**Table: minimum direct gap and effective electron mass of crystals that contain tellurium**

Below are 6 crystals that contain tellurium. For each one, the table gives minimum direct gap and effective electron mass. The values come from LDA calculations in CP2K 2026.2. Geometry: relaxed with rev-vdW-DF2 before the calculations shown here.

```
crystal,minimum direct gap (eV),electron mass (mₑ)
ScGe2SbTe5 (P3m1),0.4,0.374
Ge8Te4Se3S (Pm),0.4,0.222
GeSb2Te2S2 (R3m),0.6,0.167
Ge8TeSe4S3 (Pm),0.7,0.230
Sc2Ge2Te5 (P-3m1),0.8,0.451
MoTeSe (P6_3mc),1.3,0.535
```

The effective electron mass ranges from 0.167 mₑ for GeSb2Te2S2 to 0.535 mₑ for MoTeSe. Minimum direct gap and effective electron mass tend to go together. Where the minimum direct gap is larger, the effective electron mass is usually larger too. GeSb2Te2S2 and ScGe2SbTe5 are one exception. The minimum direct gap of GeSb2Te2S2 is larger (0.6 eV against 0.4 eV). But its effective electron mass is smaller (0.167 mₑ against 0.374 mₑ). For the 3 crystals that contain sulfur, the mean effective electron mass comes to 0.206 mₑ. For all other crystals, it comes to 0.453 mₑ.